## Table of mean nearest-neighbour distance and ionisation energy for films with (110) faces that contain selenium

This table holds calculated values of the mean nearest-neighbour distance and ionisation energy for 12 films with (110) faces that contain selenium. The calculations were done in VASP at the PBEsol level.

```
crystal,crystal structure,film,mean nearest-neighbour distance (Å),ionisation energy (eV)
MgSe(110),zinc blende,12.6 Å,2.532,6.312
InAgSe2(110),I-42d,4.3 Å,2.529,5.848
CdSe(110),–,"9 Å, Se at the surface",2.590,5.717
Cd3TeSe2(110),Cmc2_1,8.7 Å,2.614,5.665
Hg5Se2S3(110),–,"10 Å, Se at the surface",2.526,5.251
Hg5Te3Se2(110),–,"12 Å, Se at the surface",2.709,5.079
TlCuSe2(110),I-42d,6.2 Å,2.400,5.003
SrMgSe2(110),P4/mmm,5.9 Å,2.759,4.770
Pb5Te2Se3(110),C2/m,8.3 Å,2.907,4.702
SnSe(110),rock salt,8.4 Å,2.773,4.564
Sn2SeS(110),–,"8 Å, S at the surface",2.710,4.540
Pb2SeS(110),P4/mmm,12.0 Å,2.805,4.419
```

- Among these crystals, Pb5Te2Se3(110) has the largest mean nearest-neighbour distance, at 2.907 Å, and TlCuSe2(110) the smallest mean nearest-neighbour distance, at 2.400 Å.
- There is a general tendency for the ionisation energy to be lower in crystals whose mean nearest-neighbour distance is larger.
- Compare CdSe(110) with TlCuSe2(110). Although the mean nearest-neighbour distance of CdSe(110) (2.590 Å) is larger than that of TlCuSe2(110) (2.400 Å), the ionisation energy of CdSe(110) (5.717 eV) is higher than that of TlCuSe2(110) (5.003 eV).